The table below lists the band gaps of 10 crystals of space group Fm-3m, calculated with r2SCAN in Quantum ESPRESSO 7.5. These calculations start from structures that had already been relaxed with PBEsol. The calculations do not produce the mean atomic mass, which is determined by the formula of each crystal.

<table>
<tr><th>crystal</th><th>band gap (eV)</th><th>mean atomic mass (u)</th></tr>
<tr><td>Cs2TiCl6</td><td>2.694</td><td>58.5</td></tr>
<tr><td>Ba2HfTiO6</td><td>2.942</td><td>59.7</td></tr>
<tr><td>Ca2ZrHfO6</td><td>4.033</td><td>44.6</td></tr>
<tr><td>TaW3</td><td>0.000</td><td>183.1</td></tr>
<tr><td>Cs2NaCoF6</td><td>0.000</td><td>46.2</td></tr>
<tr><td>Ba2NbAlO6</td><td>3.526</td><td>49.1</td></tr>
<tr><td>WMoO6</td><td>0.402</td><td>47.0</td></tr>
<tr><td>Cs2HfCl6</td><td>4.392</td><td>73.0</td></tr>
<tr><td>Ba2OsH6</td><td>2.254</td><td>52.3</td></tr>
<tr><td>NiW3</td><td>0.000</td><td>152.6</td></tr>
</table>

No clear trend links the mean atomic mass to the band gap across this set. Averaged over the 3 crystals that contain tungsten, the band gap is 0.134 eV. The remaining crystals average 2.834 eV.